The table below lists the mean nearest-neighbour distance, maximum zone-centre phonon frequency without LO shift, formation energy and minimum optical phonon frequency of 11 crystals that contain calcium, all calculated with MACE-MPA-0 in MACE 0.3.16.

| crystal | structure | mean nearest-neighbour distance (Å) | max. phonon at Γ, no LO shift (cm⁻¹) | formation energy (eV/atom) | min. optical phonon at Γ (cm⁻¹) |
|---|---|---|---|---|---|
| Ba7CaZr8O24 | Pm-3m | 2.294 | 764 | −3.3601 | −107.2 |
| CaTiAl2O6 | R32 | 1.898 | 786 | −3.0015 | −342.9 |
| CaZr8Pb7O24 | Pm-3m | 2.271 | 800 | −2.6249 | −188.2 |
| KCaIBr2 | Pmma | 3.039 | 191 | −1.9262 | −40.5 |
| CaPbSb4O12 | P-31m | 2.075 | 643 | −1.8515 | 61.2 |
| CaGeSn2O6 | P4/mmm | 2.192 | 798 | −1.6734 | −234.0 |
| CaZrRh6Si4 | P6/mmm | 2.538 | 442 | −0.8621 | −127.2 |
| CaInAgSe3 | Cm | 2.667 | 209 | −0.8548 | 23.2 |
| CaNiPCl | I-4m2 | 2.534 | 365 | −0.7257 | −213.9 |
| CaMgZnN2 | P2/c | 2.182 | 519 | −0.6362 | 93.5 |
| CaTiCd4Sb4 | P2/m | 2.938 | 151 | −0.2052 | 13.6 |

Crystals with a higher maximum zone-centre phonon frequency without LO shift mostly have a smaller mean nearest-neighbour distance. Not every pair fits. CaZr8Pb7O24 has a maximum zone-centre phonon frequency without LO shift of 800 cm⁻¹ and CaPbSb4O12 one of 643 cm⁻¹, so the maximum zone-centre phonon frequency without LO shift of CaZr8Pb7O24 is higher, but the mean nearest-neighbour distance of CaZr8Pb7O24 is larger: 2.271 Å, compared with 2.075 Å for CaPbSb4O12. Of the crystals in the table, KCaIBr2 has the largest mean nearest-neighbour distance, at 3.039 Å, and CaTiAl2O6 has the smallest mean nearest-neighbour distance, at 1.898 Å. Negative values in the phonon table should be read as imaginary frequencies, and any imaginary frequency tells us the structure is not stable in the form given here.